Computed longitudinal speed of sound and transverse speed of sound, crystals that contain antimony

Below are calculated values of longitudinal speed of sound and transverse speed of sound for 10 crystals that contain antimony. All calculations used optB88-vdW in CP2K 2026.2.

| crystal | longitudinal speed of sound (km/s) | transverse speed of sound (km/s) |
|---|---|---|
| Ca6BiSbN2 (Fm-3m) | 5.39 | 3.405 |
| Al3GaSb3P (R3m) | 4.88 | 2.836 |
| AlSb (zinc blende) | 4.67 | 2.727 |
| ZnGeSbP (I2_12_12_1) | 4.47 | 2.552 |
| AlGa3Sb3P (R3m) | 4.41 | 2.579 |
| AlInSbAs (P3m1) | 4.17 | 2.322 |
| AlIn2Sb2P (I-4m2) | 4.09 | 2.278 |
| AlIn2Sb2As (I-4m2) | 3.88 | 2.151 |
| AlGaInSb3 (P3m1) | 3.87 | 2.205 |
| In2SbAs (R3m) | 3.56 | 1.934 |

The extremes of transverse speed of sound are 3.405 km/s for Ca6BiSbN2 and 1.934 km/s for In2SbAs. Most crystals with a higher longitudinal speed of sound also show a higher transverse speed of sound. Compare ZnGeSbP and AlGa3Sb3P. The longitudinal speed of sound is 4.47 km/s for ZnGeSbP and 4.41 km/s for AlGa3Sb3P, and the transverse speed of sound is 2.552 km/s for ZnGeSbP and 2.579 km/s for AlGa3Sb3P. The crystal with the higher longitudinal speed of sound thus has the lower transverse speed of sound, against the tendency. For the 5 crystals that contain indium, the mean transverse speed of sound is 2.178 km/s, compared with 2.820 km/s for the others.